Computed band gap and effective hole mass of crystals that contain gallium

The following band gap and effective hole mass values were obtained from GPAW calculations with LDA. The set comprised 13 crystals that contain gallium. Structural relaxation had been done separately, with PBEsol.

| crystal | structure | band gap (eV) | hole mass (mₑ) |
|---|---|---|---|
| GaAlSb2 | P-4m2 | 0.38 | 0.1 |
| AlGa2In3P6 | C2 | 1.10 | 0.2 |
| AlGaAg2Se4 | I-4 | 0.53 | 0.2 |
| GaBSbP | P3m1 | 0.64 | 0.2 |
| Al3GaAs2P2 | Pm | 1.20 | 0.2 |
| Al3Ga2InAs2P4 | Cm | 1.16 | 0.3 |
| GaAlP2 | P-4m2 | 1.49 | 0.3 |
| Ga5In3N8 | Pm | 0.86 | 0.3 |
| Sc2AlGaSe6 | R3 | 0.74 | 0.3 |
| Li2Ga2TeSe3 | C2 | 1.86 | 0.4 |
| AlGa5N6 | Cm | 2.25 | 0.4 |
| ScAlGa2O6 | Cm | 3.33 | 2.5 |
| AlGa3O6 | Cm | 2.65 | 3.2 |

- ScAlGa2O6 came out with the largest band gap, 3.33 eV. At the other end, GaAlSb2 gave 0.38 eV.
- As a rule, where the band gap was larger, the effective hole mass was larger too.
- Against the tendency, Al3GaAs2P2 shows a larger band gap than Sc2AlGaSe6 (1.20 eV vs. 0.74 eV), while its effective hole mass is smaller (0.2 mₑ vs. 0.3 mₑ).

It was taken into account that LDA usually gives band gaps below the measured values. Whether each of these crystals could be synthesised was outside what the calculations showed. Some had been proposed only on paper.